Crystals of space group Pm: volume per atom and density from calculation

This table gathers volume per atom and density for 8 crystals of space group Pm. All of them came from MACE-MPA-0 calculations run in MACE.

```
crystal      volume per atom (Å³)  density (g/cm³)
ScGa2InN4                   13.41             5.50
BaTiO3                      13.49             5.74
LaLu4Y3O12                  13.87             7.77
PtIrRu2Si4                  14.31            10.18
ZrTiSnPb3O9                 14.49             7.82
HfTi7Si8                    15.07             5.09
NbW2Mo                      16.44            14.06
Si10GeSn                    21.80             3.00
```

At one end of the range was Si10GeSn, with a volume per atom of 21.80 Å³. At the other was ScGa2InN4, with 13.41 Å³. Knowing the density of a crystal here said little about its volume per atom. To get a density, the mean atomic mass was divided by the volume per atom. When the mass was in u and the volume in Å³, a factor of 1.6605 converted the result to g/cm³. Averaged over the 3 crystals that contain silicon, the volume per atom came to 17.06 Å³. For the others it was 14.34 Å³.